Zinc-doped crystals: distance to the site's neighbours, change in volume per atom and maximum gap near the Fermi level

This update covers 6 zinc-doped crystals, with the distance to the site's neighbours, change in volume per atom and maximum gap near the Fermi level of each calculated with r2SCAN in GPAW 26.7.0.

```json
[
  {"crystal": "NaBiF4", "crystal structure": "R-3m", "defect": "Zn-doped, cell of 24 atoms", "mean distance to neighbours (Å)": 2.2981, "change in volume (%)": -6.03, "max. gap near the Fermi level (eV)": 5.182},
  {"crystal": "AlGa2As3", "crystal structure": "P6_3mc", "defect": "Zn-doped, cell of 36 atoms", "mean distance to neighbours (Å)": 2.4428, "change in volume (%)": -0.23, "max. gap near the Fermi level (eV)": 1.106},
  {"crystal": "Al3As2P", "crystal structure": "I-4m2", "defect": "Zn-doped, cell of 30 atoms", "mean distance to neighbours (Å)": 2.4179, "change in volume (%)": -0.17, "max. gap near the Fermi level (eV)": 1.746},
  {"crystal": "AlAs", "crystal structure": "wurtzite", "defect": "Zn-doped, cell of 36 atoms", "mean distance to neighbours (Å)": 2.4505, "change in volume (%)": -0.15, "max. gap near the Fermi level (eV)": 2.072},
  {"crystal": "BP", "crystal structure": "zinc blende", "defect": "Zn-doped, cell of 54 atoms", "mean distance to neighbours (Å)": 2.1739, "change in volume (%)": 2.15, "max. gap near the Fermi level (eV)": 1.058},
  {"crystal": "GaB5As6", "crystal structure": "Pmm2", "defect": "Zn-doped, cell of 24 atoms", "mean distance to neighbours (Å)": 2.3449, "change in volume (%)": 3.78, "max. gap near the Fermi level (eV)": 0.544}
]
```

At the top end of the change in volume per atom column is Zn-doped GaB5As6 (3.78 %), and at the bottom end is Zn-doped NaBiF4 (-6.03 %). On the whole, the change in volume per atom goes down as the maximum gap near the Fermi level goes up, although some crystals may not fit the trend. Zn-doped AlAs and Zn-doped AlGa2As3 go against this. The maximum gap near the Fermi level of Zn-doped AlAs is larger (2.072 eV versus 1.106 eV), but its change in volume per atom, -0.15 %, is larger than the -0.23 % of Zn-doped AlGa2As3.